Minimum optical phonon frequency, density and maximum zone-centre phonon frequency without LO shift across crystals of space group P4/mmm

Computed with PET-OMat-S (UPET): minimum optical phonon frequency, density and maximum zone-centre phonon frequency without LO shift for 15 crystals of space group P4/mmm.

| crystal | min. optical phonon at Γ (cm⁻¹) | density (g/cm³) | max. phonon at Γ, no LO shift (cm⁻¹) |
|---|---|---|---|
| MoTe3O12 | −200.1 | 5.00 | 923.45 |
| Mg2TiMnO6 | −236.1 | 3.78 | 779.44 |
| La2ScVO6 | −135.0 | 6.01 | 758.16 |
| BaCaSn2O6 | −139.6 | 6.03 | 735.24 |
| Sr2VGaO6 | −332.6 | 5.42 | 690.70 |
| Li2PbPN | −77.5 | 5.65 | 576.11 |
| HfVN2 | 126.1 | 10.16 | 534.61 |
| YIn7N8 | 58.2 | 7.82 | 521.99 |
| CuRuSi2 | 17.8 | 7.04 | 443.68 |
| CoNiSi2 | 106.2 | 6.59 | 368.26 |
| Al7Si | 97.0 | 2.79 | 319.40 |
| Nb3Al5 | 109.5 | 5.18 | 316.27 |
| TaRhW2 | 93.5 | 16.63 | 222.38 |
| CaSn2PbSe6 | −115.7 | 5.35 | 208.39 |
| Ta2RuW | 104.2 | 16.25 | 205.48 |

The minimum optical phonon frequency and the maximum zone-centre phonon frequency without LO shift tend to move in opposite directions: higher minimum optical phonon frequency, lower maximum zone-centre phonon frequency without LO shift. Compare HfVN2 and CaSn2PbSe6: the minimum optical phonon frequency of HfVN2 is higher (126.1 cm⁻¹ against −115.7 cm⁻¹), while its maximum zone-centre phonon frequency without LO shift is higher (534.61 cm⁻¹ against 208.39 cm⁻¹). Where the table lists a negative frequency, read it as imaginary. The structure is then not stable in this form. These results say nothing about whether each crystal can be synthesised, and a few of them exist only on paper.